### Computed band gaps for crystals that contain oxygen

Calculations with PBE in FLEUR gave the band gaps of 8 crystals that contain oxygen, which are listed in the table. No calculation was needed for the mean atomic mass, which followed from the formula.

```
crystal             mean atomic mass (u)  band gap (eV)
ZrHfO4 (P4/mmm)                       56            3.3
Hf3GeO8 (Cmmm)                        61            2.4
LiMg6InO8 (P4/mmm)                    25            2.2
BaTiSnPbO6 (Pm)                       61            2.1
NbV2IrO8 (C2/m)                       43            0.0
HfWO4 (Cmmm)                          71            0.0
NbRu3O8 (Cmmm)                        44            0.0
CuO (rock salt)                       40            0.0
```

Across the entries, the mean atomic mass and the band gap varied without a clear pattern between them. Band gaps calculated with PBE are usually smaller than measured ones.